Crystals that contain magnesium: bulk modulus, longitudinal speed of sound and elastic constant C11

The table lists the bulk modulus, longitudinal speed of sound and elastic constant C11 of 21 crystals that contain magnesium. All values were calculated with MACE-MPA-0 in MACE.

| crystal | structure | bulk modulus (GPa) | longitudinal speed of sound (km/s) | C11 (GPa) |
|---|---|---|---|---|
| LiMg2Ga | Heusler | 32.40 | 4.43 | 39.04 |
| Mg2Pb | antifluorite | 32.61 | 3.16 | 47.61 |
| Mg2HgTe2Se | I-4m2 | 36.39 | 3.36 | 60.16 |
| Mg4Te3Se | P-4m2 | 39.30 | 3.99 | 61.95 |
| Mg2GaCuTe4 | I-42m | 41.16 | 3.70 | 53.50 |
| PrMg2Cd | Heusler | 41.87 | 3.89 | 68.76 |
| MgZnCd2Se4 | I-4 | 44.28 | 3.75 | 56.97 |
| Mg4TeS3 | P3m1 | 46.83 | 5.11 | 67.44 |
| Mg3Sb2P4 | P-43m | 48.46 | 4.58 | 65.26 |
| Mg2Ge | antifluorite | 51.36 | 5.57 | 99.36 |
| Mg2AlCuS4 | I-42m | 62.76 | 5.96 | 79.47 |
| Mg3FeS8 | R-3 | 69.52 | 6.44 | 125.57 |
| Lu3MgO | Pm-3m | 80.78 | 3.87 | 109.30 |
| LiMgPtSn | F-43m | 83.59 | 3.92 | 102.94 |
| MgTiPd2 | P4/mmm | 84.48 | 4.07 | 94.61 |
| MgCu5O6 | P3m1 | 128.51 | 5.44 | 163.69 |
| Mg4ZnO5 | I4/mmm | 153.16 | 8.35 | 302.46 |
| MgNiO2 | Fd-3m | 167.16 | 7.88 | 289.20 |
| MgOsO3 | R-3c | 178.60 | 5.45 | 346.06 |
| Mg2HfTiO6 | P4/mmm | 184.09 | 7.50 | 275.15 |
| MgSiO3 | R3c | 216.14 | 10.12 | 446.96 |

A higher elastic constant C11 usually means a higher longitudinal speed of sound in this table. The link is a tendency, not an exact one. Compare Lu3MgO with Mg4TeS3. The elastic constant C11 of Lu3MgO is higher, 109.30 GPa against 67.44 GPa. But the longitudinal speed of sound of Lu3MgO is lower, 3.87 km/s against 5.11 km/s. MgSiO3 has the highest longitudinal speed of sound here, 10.12 km/s. Mg2Pb has the lowest, 3.16 km/s. The 7 crystals that contain oxygen have a mean longitudinal speed of sound of 6.94 km/s. The others have a mean of 4.42 km/s.